### Calculated volume per atom and formation energy of crystals with the Heusler structure

The table below lists 15 crystals with the Heusler structure with their volume per atom and formation energy. All values were calculated with r2SCAN in the unnamed code.

| crystal | volume per atom (Å³) | formation energy (eV/atom) |
|---|---|---|
| Ti2TaW | 16.6 | 0.13 |
| Cu2AgRh | 13.5 | 0.12 |
| TiNi2B | 10.4 | -0.15 |
| Al2NiAg | 13.8 | -0.25 |
| MgScZn2 | 17.5 | -0.34 |
| Al2FeCo | 11.4 | -0.34 |
| AlCu2Pt | 13.1 | -0.37 |
| ZrAlCu2 | 14.9 | -0.40 |
| Ti2CrPt | 14.5 | -0.52 |
| Al2CoNi | 11.7 | -0.62 |
| Al2CuIr | 13.3 | -0.64 |
| ScTaRu2 | 15.8 | -0.69 |
| TiZnPt2 | 15.0 | -0.82 |
| TaAlRu2 | 14.5 | -0.83 |
| TiRu2Si | 13.2 | -0.97 |

Among these crystals, MgScZn2 has the largest volume per atom (17.5 Å³) and TiNi2B the smallest (10.4 Å³). Sorting by formation energy does not bring any clear order into volume per atom for this set. The mean volume per atom is 12.0 Å³ for the 3 crystals that contain nickel and 14.4 Å³ for all others.